Calculations with LDA in VASP 6.6.1 gave the minimum optical phonon frequency and birefringence of the 8 crystals that contain magnesium listed here.

```json
[
  {"crystal": "MgC2", "structure": "rutile", "min. optical phonon at Γ (cm⁻¹)": -109.9, "birefringence, extraordinary less ordinary index": -0.17},
  {"crystal": "MgTiO3", "structure": "P4mm", "min. optical phonon at Γ (cm⁻¹)": 75.5, "birefringence, extraordinary less ordinary index": -0.06},
  {"crystal": "MgF2", "structure": "Pa-3", "min. optical phonon at Γ (cm⁻¹)": 117.1, "birefringence, extraordinary less ordinary index": 0.00},
  {"crystal": "MgHf2ZnO6", "structure": "R3", "min. optical phonon at Γ (cm⁻¹)": 121.4, "birefringence, extraordinary less ordinary index": -0.14},
  {"crystal": "MgZnO2", "structure": "P-4m2", "min. optical phonon at Γ (cm⁻¹)": 184.8, "birefringence, extraordinary less ordinary index": -0.03},
  {"crystal": "MgO", "structure": "Pm-3n", "min. optical phonon at Γ (cm⁻¹)": 186.6, "birefringence, extraordinary less ordinary index": 0.00},
  {"crystal": "MgO2", "structure": "Pa-3", "min. optical phonon at Γ (cm⁻¹)": 219.6, "birefringence, extraordinary less ordinary index": 0.00},
  {"crystal": "MgBe2N2", "structure": "P-3m1", "min. optical phonon at Γ (cm⁻¹)": 336.8, "birefringence, extraordinary less ordinary index": 0.07}
]
```

Crystals with a higher minimum optical phonon frequency tended to have a higher birefringence as well. An exception was MgZnO2: its minimum optical phonon frequency of 184.8 cm⁻¹ was higher than the 117.1 cm⁻¹ of MgF2, yet its birefringence, -0.03, was lower than that of MgF2, 0.00. MgBe2N2 showed the highest minimum optical phonon frequency in the table (336.8 cm⁻¹), while the lowest minimum optical phonon frequency, -109.9 cm⁻¹, was found for MgC2.

The phonon frequencies in the table were recorded with imaginary values shown as negative ones. Any such value indicated that the structure was unstable in this form.